The following table gathers calculated values of the substitution energy and distance to the site's neighbours for 16 point defects in crystals that contain aluminium. All of them come from PBEsol calculations carried out in VASP 6.6.1.

| crystal | crystal structure | defect | substitution energy (eV) | mean distance to neighbours (Å) |
|---|---|---|---|---|
| AlGaIn2N4 | I-4 | Si-doped, cell of 32 atoms | −1.3 | 1.8154 |
| AlGa2In3N6 | P3m1 | Zn-doped, cell of 36 atoms | 0.9 | 1.9899 |
| Ba2AlSbO6 | Fm-3m | Cd-doped, cell of 40 atoms | 6.8 | 2.1388 |
| AlIn2N3 | P3m1 | O-doped, cell of 36 atoms | −2.2 | 2.1545 |
| Al3AsP2 | P3m1 | Ga-doped, cell of 24 atoms | 0.4 | 2.3802 |
| Al2AsP | R3m | S-doped, +1.2% biaxial strain in the (0001) plane, cell of 28 atoms | −0.1 | 2.4437 |
| AlB2 | P6/mmm | Cd-doped, cell of 24 atoms | 2.4 | 2.4803 |
| Al4NiRu | R-3m | Pd-doped, cell of 24 atoms | −1.1 | 2.5573 |
| TaAlFe2 | Heusler | Au-doped, cell of 32 atoms | 2.2 | 2.6363 |
| Al2In2SbAs3 | R3m | Sn-doped, cell of 32 atoms | 0.4 | 2.6970 |
| LaAl3Au | I4mm | In-doped, cell of 25 atoms | 0.4 | 2.7244 |
| Al5Co2 | P6_3/mmc | Si-doped, cell of 28 atoms | 0.3 | 2.7649 |
| AlMoGe | P3_212 | Sb-doped, cell of 27 atoms | 0.6 | 2.7779 |
| Cr2AlC | P6_3/mmc | Pb-doped, cell of 32 atoms | 2.3 | 2.7786 |
| Ti2AlN | P6_3/mmc | Ge-doped, cell of 32 atoms | −0.3 | 2.8703 |
| LaAlTe3 | I-4m2 | Sr-doped, cell of 25 atoms | 0.7 | 3.2003 |

In this table, the distance to the site's neighbours and the substitution energy show no clear relation to each other. For the 4 crystals that contain indium, the distance to the site's neighbours averages 2.1642 Å. The other crystals in the table average 2.6461 Å.

All defects considered here are neutral. Their energies are given for atoms exchanged with the pure elements.